# Calculated volume per atom, density, lattice parameter c and maximum atomic spin moment of crystals of space group Pm that contain chlorine

Calculations with PBE+D3(BJ) in GPAW 26.7.0 gave the volume per atom, density, lattice parameter c and maximum atomic spin moment of 6 crystals of space group Pm that contain chlorine. The table shows the results.

| crystal | volume per atom (Å³) | density (g/cm³) | c (Å) | max. spin moment of an atom (μB) |
|---|---|---|---|---|
| ZrVAs2Cl2 | 20.88 | 4.809 | 6.0369 | 0.969 |
| VBiAs2Cl2 | 23.70 | 5.614 | 6.6669 | 1.669 |
| Ti2Br3Cl3 | 25.44 | 3.605 | 6.4127 | 0.117 |
| Ti2IBr2Cl3 | 26.87 | 3.776 | 6.5939 | 0.107 |
| Ti2I2BrCl3 | 28.48 | 3.905 | 6.8599 | 0.036 |
| Ti2I3Cl3 | 29.38 | 4.117 | 6.9697 | 0.103 |

Crystals with a larger maximum atomic spin moment mostly have a smaller volume per atom. An exception is VBiAs2Cl2. Its maximum atomic spin moment of 1.669 μB is larger than the 0.969 μB of ZrVAs2Cl2. Its volume per atom of 23.70 Å³ is larger than the 20.88 Å³ of ZrVAs2Cl2. The maximum atomic spin moment is largest for VBiAs2Cl2, at 1.669 μB. It is smallest for Ti2I2BrCl3, at 0.036 μB.